Computed band gaps for crystals that contain copper

The following table contains calculated band gaps for 6 crystals that contain copper. The calculations were done with SCAN in VASP. Before these calculations, I relaxed all structures with PBE+D3(BJ). The mean atomic mass follows from the formula alone and is not a result of the calculations.

```
crystal    structure  band gap (eV)  mean atomic mass (u)
InCuBr4         C2/m            0.6                    83
GaCuCl2F2       P4mm            0.0                    40
InCuCl2F2       P4mm            0.0                    48
GaCuBr4         C2/m            0.5                    75
Cu2WS4         P-42m            1.4                    63
CuSnO2          P4mm            0.0                    54
```

Looking at the band gaps and mean atomic masses together, a larger band gap is mostly accompanied by a higher mean atomic mass. The tendency does not hold for Cu2WS4 and InCuBr4. The band gap of Cu2WS4 is larger (1.4 eV, against 0.6 eV for InCuBr4). Its mean atomic mass is lower (63 u, against 83 u).